## Calculated values of electronic permittivity and transverse speed of sound across crystals of space group Fd-3m that contain oxygen

For 8 crystals of space group Fd-3m that contain oxygen, the electronic permittivity and transverse speed of sound were calculated with PBEsol using VASP 6.6.1, and the results are collected in the table below. Unlike the other columns, the mean atomic mass requires no calculation, as it is fixed by the formula.

<table>
<tr><th>crystal</th><th>mean atomic mass (u)</th><th>electronic relative permittivity</th><th>transverse speed of sound (km/s)</th></tr>
<tr><td>V2Cd2O7</td><td>39.9</td><td>12.1</td><td>3.9</td></tr>
<tr><td>Lu2Si2O7</td><td>47.1</td><td>4.1</td><td>4.3</td></tr>
<tr><td>Al2Si2O7</td><td>20.2</td><td>3.6</td><td>4.9</td></tr>
<tr><td>Sc2Ti2O7</td><td>27.1</td><td>6.6</td><td>4.9</td></tr>
<tr><td>Lu2Zr2O7</td><td>58.6</td><td>4.9</td><td>3.5</td></tr>
<tr><td>CsAlO2</td><td>48.0</td><td>3.3</td><td>3.1</td></tr>
<tr><td>RbAlO2</td><td>36.1</td><td>2.8</td><td>3.4</td></tr>
<tr><td>SnO2</td><td>50.2</td><td>2.7</td><td>3.1</td></tr>
</table>

On the whole, the mean atomic mass tends to fall as the transverse speed of sound rises. Compare Lu2Si2O7 with RbAlO2: the former has the higher transverse speed of sound, at 4.3 km/s against 3.4 km/s, but its mean atomic mass of 47.1 u is higher than the 36.1 u of RbAlO2.